Band gap and volume per atom calculated for crystals that contain titanium

For 8 crystals that contain titanium we have calculated the band gap and volume per atom with RPBE, using GPAW, and the results are collected in the following table. The mean atomic mass needs no calculation of this kind, since the formula determines it.

| crystal | structure | band gap (eV) | mean atomic mass (u) | volume per atom (Å³) |
|---|---|---|---|---|
| TiPtGe | half-Heusler | 0.9 | 105 | 18.2 |
| ZrTiPb2O6 | I4/m | 2.2 | 65 | 13.7 |
| BaTiO3 | cubic perovskite | 1.7 | 47 | 13.4 |
| SrTiO3 | cubic perovskite | 1.8 | 37 | 12.6 |
| TiGeO3 | cubic perovskite | 2.0 | 34 | 12.0 |
| CaTiO3 | cubic perovskite | 1.9 | 27 | 12.1 |
| TiSiC2 | P3m1 | 1.1 | 25 | 12.0 |
| MgTiO3 | cubic perovskite | 1.7 | 24 | 11.6 |

In this set of crystals, knowing the band gap tells us little about the volume per atom. The two show no clear connection. The series MgTiO3 1.7 eV, CaTiO3 1.9 eV, SrTiO3 1.8 eV, BaTiO3 1.7 eV differs in one element only, which descends through one group of the periodic table. Along it the band gap does not move steadily up or down. The largest band gap in the table belongs to ZrTiPb2O6 (2.2 eV), the smallest to TiPtGe (0.9 eV).

With RPBE, calculated band gaps tend to come out smaller than the measured values.